## Results for crystals that contain niobium: formation energy and net spin moment per atom

The following table gives the formation energy and net spin moment per atom of 8 crystals that contain niobium. Every value in it was calculated with PBEsol in VASP.

| crystal | formation energy (eV/atom) | net moment per atom (μB) |
|---|---|---|
| HfTiNb2O8 (Pmm2) | −2.905 | 0.0 |
| ZrTi2NbO8 (I-4m2) | −2.973 | 0.1 |
| TaNbCrC3 (Imm2) | −0.349 | 0.3 |
| NbMoO5 (Amm2) | −2.360 | 0.1 |
| Hf3Nb2Cr3N8 (Pm) | −1.253 | 0.4 |
| GdNbSe4 (C2/c) | −1.114 | 1.2 |
| TaNb2VN4 (P4/mmm) | −1.152 | 0.1 |
| Sr2NbRuO6 (I4/m) | −2.562 | 0.1 |

The formation energy ranges from −2.973 eV/atom for ZrTi2NbO8 up to −0.349 eV/atom for TaNbCrC3. As a rough rule, the larger the net spin moment per atom, the higher the formation energy, with some exceptions. I would point to ZrTi2NbO8 and HfTiNb2O8 as a case that goes against this. Although ZrTi2NbO8 has the larger net spin moment per atom (0.1 μB, compared with 0.0 μB), its formation energy (−2.973 eV/atom) is lower than that of HfTiNb2O8 (−2.905 eV/atom). The 4 crystals that contain oxygen have a mean formation energy of −2.700 eV/atom, the others one of −0.967 eV/atom.